## Properties of films with (111) faces: ionisation energy and band gap

For each of 10 films with (111) faces, the table records the ionisation energy and band gap as calculated with HSE06@PBE in GPAW. Structural relaxation had been carried out earlier with PBEsol.

```
crystal,crystal structure,film,ionisation energy (eV),band gap (eV)
SrF2(111),fluorite,13.3 Å,9.5,8.5
Li2O(111),antifluorite,15.9 Å,5.2,4.3
CaCl2(111),–,"8 Å, Cl at the surface",8.3,6.6
Rb2Se(111),antifluorite,9.2 Å,3.7,2.6
Mg2Si(111),antifluorite,11.0 Å,3.6,1.0
Na2Te(111),antifluorite,8.4 Å,4.6,2.9
Si4F(111),–,"13 Å, H-capped, F at the surface",6.9,1.5
PbF2(111),fluorite,3.4 Å,7.8,4.9
Si4H(111),–,"13 Å, H-capped, H at the surface",5.1,1.6
Li2S(111),antifluorite,13.1 Å,5.3,4.4
```

The band gap is largest for SrF2(111) and smallest for Mg2Si(111), the two values being 8.5 eV and 1.0 eV. There is a general tendency for the ionisation energy to be higher in crystals with a larger band gap. The tendency does not hold for Na2Te(111) and Si4F(111). With a band gap of 2.9 eV, Na2Te(111) exceeds Si4F(111) (1.5 eV), while its ionisation energy of 4.6 eV is lower than the 6.9 eV of Si4F(111). Crystals that contain silicon, 3 in number, show a mean band gap of 1.4 eV, compared with 4.9 eV for the rest.